Below are 14 films that contain tin with their work function and mean nearest-neighbour distance. The values come from calculations with PBE, run in GPAW.

```json
[
  {"crystal": "NiSnAs2(11-20)", "crystal structure": "R3m", "film": "8.0 Å", "work function (eV)": 4.32, "mean nearest-neighbour distance (Å)": 2.455},
  {"crystal": "Sn3Cl(0001)", "crystal structure": "–", "film": "12 Å, H-capped, Cl at the surface", "work function (eV)": 6.11, "mean nearest-neighbour distance (Å)": 2.612},
  {"crystal": "YScAlGe2Sn(100)", "crystal structure": "–", "film": "10 Å, Sc at the surface", "work function (eV)": 3.58, "mean nearest-neighbour distance (Å)": 2.800},
  {"crystal": "Cu3Sn(100)", "crystal structure": "Pmmn", "film": "4.3 Å", "work function (eV)": 4.43, "mean nearest-neighbour distance (Å)": 2.634},
  {"crystal": "ZrSnTe(100)", "crystal structure": "P4/nmm", "film": "4.1 Å", "work function (eV)": 4.41, "mean nearest-neighbour distance (Å)": 2.873},
  {"crystal": "Zn2Ga9Sn(010)", "crystal structure": "–", "film": "8 Å, Zn at the surface", "work function (eV)": 4.18, "mean nearest-neighbour distance (Å)": 2.615},
  {"crystal": "GeSn(10-10)", "crystal structure": "NiAs type", "film": "7.1 Å", "work function (eV)": 4.30, "mean nearest-neighbour distance (Å)": 2.877},
  {"crystal": "CuPtSn2(010)", "crystal structure": "Pnnm", "film": "7.1 Å", "work function (eV)": 4.10, "mean nearest-neighbour distance (Å)": 2.650},
  {"crystal": "SnPbTe2(11-20)", "crystal structure": "R-3m", "film": "6.9 Å", "work function (eV)": 4.38, "mean nearest-neighbour distance (Å)": 3.125},
  {"crystal": "CuAuSn8(010)", "crystal structure": "C222", "film": "11.8 Å", "work function (eV)": 4.01, "mean nearest-neighbour distance (Å)": 2.779},
  {"crystal": "AuPdSn8(010)", "crystal structure": "C222", "film": "11.8 Å", "work function (eV)": 4.01, "mean nearest-neighbour distance (Å)": 2.810},
  {"crystal": "SiSn(100)", "crystal structure": "–", "film": "11 Å, Si at the surface", "work function (eV)": 4.30, "mean nearest-neighbour distance (Å)": 2.745},
  {"crystal": "Cu2AgSn(010)", "crystal structure": "P2_1/m", "film": "8.9 Å", "work function (eV)": 4.48, "mean nearest-neighbour distance (Å)": 2.675},
  {"crystal": "CoSn(10-10)", "crystal structure": "P6/mmm", "film": "15.3 Å", "work function (eV)": 4.29, "mean nearest-neighbour distance (Å)": 2.578}
]
```

Knowing the mean nearest-neighbour distance does not help to predict the work function in this set. The work function ranges from 3.58 eV for YScAlGe2Sn(100) to 6.11 eV for Sn3Cl(0001). Compare Sn3Cl(0001) (mean nearest-neighbour distance 2.612 Å) with Cu3Sn(100) (mean nearest-neighbour distance 2.634 Å). The mean nearest-neighbour distance is nearly the same. The work function is not: 6.11 eV against 4.43 eV.